### Selected crystals of space group P3m1 and their calculated volume per atom, density, minimum direct gap and formation energy

Listed below are 15 crystals of space group P3m1 together with their volume per atom, density, minimum direct gap and formation energy. These quantities were computed with PW91, and the calculations were run in VASP.

```
crystal,volume per atom (Å³),density (g/cm³),minimum direct gap (eV),formation energy (eV/atom)
LaYO3,15.189,6.0,4.426,-3.561
LaScO3,14.135,5.4,3.654,-3.438
ZrHfSnO6,11.118,8.0,3.034,-2.858
Mg3SeS2,24.229,2.5,2.662,-1.402
LaAlO3,13.742,5.2,2.521,-2.870
ZrHfSiO6,10.099,7.2,2.454,-2.864
ZrHfTiO6,10.502,7.3,1.924,-3.289
Mg2Zn2SeS3,22.436,3.3,1.858,-1.109
Mg2Zn4Se5S,24.035,4.2,1.470,-0.909
BaTiCO,18.759,4.7,1.295,-1.225
BaGeCO,18.061,5.5,1.081,-0.609
Zn2CdHgS4,23.265,5.1,0.609,-0.574
Ga2InAsP2,23.648,4.6,0.370,-0.321
Zn3TeSeS,24.329,4.9,0.332,-0.624
Zn6Te2Se3S,24.890,5.1,0.331,-0.619
```

Of all the entries, Zn6Te2Se3S shows the largest volume per atom (24.890 Å³), while ZrHfSiO6 shows the smallest volume per atom (10.099 Å³). A larger volume per atom is, for the most part, accompanied by a lower density. A counterexample is provided by Zn6Te2Se3S and Mg2Zn2SeS3. With a volume per atom of 24.890 Å³, Zn6Te2Se3S exceeds the 22.436 Å³ of Mg2Zn2SeS3 in this respect, yet its density is higher: 5.1 g/cm³, as opposed to 3.3 g/cm³ for Mg2Zn2SeS3. That Zn6Te2Se3S is denser than Mg2Zn2SeS3 while having the larger volume per atom is explained by the masses of the atoms: on average 76.37 u in Zn6Te2Se3S and 44.32 u in Mg2Zn2SeS3. Density depends only on mean atomic mass and volume per atom, and here the mass prevails. The crystals Mg3SeS2 and Zn3TeSeS are almost equal in volume per atom (24.229 Å³ and 24.329 Å³) but distinctly different in density (2.5 g/cm³ and 4.9 g/cm³).